Worked example: Young's modulus and Poisson's ratio of crystals that contain platinum

The following table collects the Young's modulus and Poisson's ratio for 16 crystals that contain platinum. Every entry comes from a calculation with PET-OMat-S in UPET.

| crystal | Young's modulus (GPa) | Poisson's ratio |
|---|---|---|
| Mn2Fe3Pt3 (Pmm2) | 285.67 | 0.3168 |
| Ti2TaNi6Pt3 (Pmm2) | 237.23 | 0.3126 |
| Co2NiPt5 (I4/mmm) | 235.68 | 0.3071 |
| MnFeNi5Pt (Pmmm) | 234.46 | 0.2815 |
| MnFe4Ni3Pt2 (P4mm) | 227.01 | 0.2927 |
| PtIrSi (half-Heusler) | 225.51 | 0.3322 |
| Ni4Pt3 (C2/m) | 208.48 | 0.3372 |
| Al3CoNiPt (P4mm) | 171.27 | 0.3335 |
| NiCu2Pt (Cm) | 167.27 | 0.3442 |
| Ca2ZrPtO6 (C2/m) | 165.05 | 0.2978 |
| Al5Ni4Pt (P4/mmm) | 164.21 | 0.3324 |
| Ni4Pt3RuSi8 (Pm) | 159.83 | 0.3440 |
| CoPtSiGe (Pmm2) | 150.10 | 0.3558 |
| TiPt6Si2 (P-6) | 120.74 | 0.4002 |
| SrPt2O6 (P-31m) | 90.79 | 0.3310 |
| Ag2Au2Pt (P2/m) | 89.73 | 0.3872 |

Reading down the Poisson's ratio column, TiPt6Si2 has the highest value at 0.4002, and MnFeNi5Pt has the lowest at 0.2815. Here the two properties run against each other: where the Poisson's ratio is higher, the Young's modulus is usually lower. A departure from this is found for NiCu2Pt and SrPt2O6. Although the Poisson's ratio of NiCu2Pt is higher (0.3442 versus 0.3310), its Young's modulus is higher (167.27 GPa versus 90.79 GPa). Likewise, compare Mn2Fe3Pt3 with MnFe4Ni3Pt2. Although Mn2Fe3Pt3 has the higher Poisson's ratio of the two (0.3168 against 0.2927), its Young's modulus is higher (285.67 GPa against 227.01 GPa). Look at PtIrSi next to SrPt2O6: a Poisson's ratio of 0.3322 against 0.3310 is hardly a difference, but a Young's modulus of 225.51 GPa against 90.79 GPa clearly is. Splitting the table helps here. The 3 crystals that contain iron average 0.2970 in Poisson's ratio, while the rest average 0.3396.